## The maximum atomic spin moment, work function and mean nearest-neighbour distance of films that contain chromium from calculations

For 11 films that contain chromium, we compute the maximum atomic spin moment, work function and mean nearest-neighbour distance with PBEsol, using the unnamed plane-wave code, and collect the results in the table below.

| crystal | crystal structure | film | max. spin moment of an atom (μB) | work function (eV) | mean nearest-neighbour distance (Å) |
|---|---|---|---|---|---|
| MnCrNiPd(110) | – | 8 Å, Cr at the surface | 3.391 | 4.6 | 2.476 |
| Y4CrNi3(001) | – | 11 Å, Cr at the surface | 3.386 | 3.3 | 2.657 |
| CsCrCl3(010) | C2/m | 14.2 Å | 3.349 | 3.6 | 2.583 |
| Ti2Cr2BiSb3(10-10) | – | 14 Å, Bi at the surface | 2.861 | 4.6 | 2.715 |
| Ti2Cr2Sb3P(10-10) | – | 14 Å, P at the surface | 2.518 | 4.6 | 2.615 |
| CrNi3(100) | I4/mmm | 3.5 Å | 2.394 | 4.9 | 2.374 |
| ZrTi3CrN5(110) | I4mm | 6.4 Å | 2.291 | 3.0 | 2.038 |
| Ti8Cr4C3O3(110) | – | 7 Å, Cr at the surface | 2.223 | 3.6 | 2.026 |
| Hf2CrCN2(11-20) | P3m1 | 4.8 Å | 1.725 | 3.6 | 2.026 |
| ZrCrCN(11-20) | P3m1 | 7.6 Å | 0.881 | 3.2 | 1.948 |
| Ti3Cr2N5(100) | C2/m | 4.3 Å | 0.811 | 3.8 | 1.878 |

- The maximum atomic spin moment ranges from 0.811 μB for Ti3Cr2N5(100) up to 3.391 μB for MnCrNiPd(110).
- Most crystals follow one pattern here: the larger the maximum atomic spin moment, the larger the mean nearest-neighbour distance.
- The trend breaks for MnCrNiPd(110) and Ti2Cr2BiSb3(10-10). Although the maximum atomic spin moment of MnCrNiPd(110) is larger (3.391 μB, compared with 2.861 μB for Ti2Cr2BiSb3(10-10)), the mean nearest-neighbour distance of MnCrNiPd(110) is smaller (2.476 Å, compared with 2.715 Å).
- The mean maximum atomic spin moment is 1.427 μB for the 4 crystals that contain nitrogen, compared with 2.875 μB for the rest of the table.